## Computed band gaps of crystals that contain aluminium

Calculated with HSE06@PBE in GPAW, the band gaps of 7 crystals that contain aluminium are collected in the table below. PBE was used beforehand to relax the crystal structures. No calculation is involved in the mean atomic mass, which is taken from the formula.

```
crystal            mean atomic mass (u)  band gap (eV)
Al4B3P7 (Cm)                      25.51           1.57
Al3GaB2P6 (Pm)                    29.84           1.64
GaAlN2 (F-43m)                    31.18           3.84
LaYAl2O6 (P4/mmm)                 37.78           4.86
Al2SbP (P-4m2)                    51.67           1.23
Al3GaInAs3P2 (Cm)                 55.22           2.07
Al3In3As2P4 (Cm)                  58.26           1.88
```

Across the table, knowing the band gap of a crystal says little about its mean atomic mass.